This entry records calculated volume per atom, maximum atomic spin moment and effective hole mass for 6 crystals that contain gadolinium. All values were obtained with HSE06 as implemented in the unnamed plane-wave code.

| crystal | structure | volume per atom (Å³) | max. spin moment of an atom (μB) | hole mass (mₑ) |
|---|---|---|---|---|
| GdGa3O6 | R3 | 10.72 | 6.91 | 2.729 |
| GdGa3O6 | C2/m | 12.55 | 6.92 | 0.920 |
| GdYSc2O6 | Pmn2_1 | 12.35 | 6.93 | 0.974 |
| Gd3YSc4O12 | Pm | 12.42 | 6.93 | 0.979 |
| GdY3Sc4O12 | Pm | 12.27 | 6.93 | 0.965 |
| GdGaO3 | R3c | 11.28 | 6.94 | 1.789 |

Crystals with a larger volume per atom tend to have a smaller effective hole mass. The tendency does not hold for Gd3YSc4O12 and GdY3Sc4O12. Although the volume per atom of Gd3YSc4O12 is larger (12.42 Å³, compared with 12.27 Å³), its effective hole mass of 0.979 mₑ is larger than the 0.965 mₑ of GdY3Sc4O12. The largest effective hole mass in the table belongs to GdGa3O6 (R3), at 2.729 mₑ. The smallest belongs to GdGa3O6 (C2/m), at 0.920 mₑ.